# Calculated volume per atom, Fermi velocity and density of crystals of space group P4/mmm

Below are calculated volume per atom, Fermi velocity and density for 15 crystals of space group P4/mmm. The method throughout is AM05, and the code is SIESTA 5.4.2. No calculation is needed for the mean atomic mass: it follows from the chemical formula.

| crystal | mean atomic mass (u) | volume per atom (Å³) | mean Fermi velocity (×10⁵ m/s) | density (g/cm³) |
|---|---|---|---|---|
| AlNi | 42.8 | 11.78 | 6.958 | 6.040 |
| CrInCN | 48.2 | 11.25 | 3.451 | 7.118 |
| Zr2CN | 52.1 | 12.29 | 8.095 | 7.041 |
| ZrInCN | 58.0 | 12.94 | 7.451 | 7.445 |
| TiNb2Al | 65.2 | 16.65 | 2.678 | 6.500 |
| TiAlMo2 | 66.7 | 15.37 | 3.894 | 7.206 |
| HfMoN2 | 75.6 | 10.66 | 5.133 | 11.776 |
| ZrHfSiB | 77.2 | 16.45 | 6.770 | 7.789 |
| NiRu | 79.9 | 11.86 | 3.808 | 11.188 |
| AgRu | 104.5 | 14.96 | 3.703 | 11.596 |
| ScHfRu2 | 106.4 | 16.23 | 6.324 | 10.889 |
| NaBi | 116.0 | 28.46 | 10.458 | 6.768 |
| NiW | 121.3 | 12.90 | 3.943 | 15.607 |
| WMo | 139.9 | 15.87 | 6.719 | 14.642 |
| HfW | 181.2 | 18.17 | 4.850 | 16.552 |

As far as this table goes, the density and the Fermi velocity are not related in any obvious way. For CrInCN the density is 7.118 g/cm³ and the Fermi velocity is 3.451 ×10⁵ m/s. For Zr2CN the density is almost the same, 7.041 g/cm³, but the Fermi velocity is 8.095 ×10⁵ m/s. The 3 crystals that contain zirconium have a mean Fermi velocity of 7.439 ×10⁵ m/s. The others average 5.160 ×10⁵ m/s. Calculations of this kind do not tell us whether all of these crystals can be made, and some of them exist only on paper.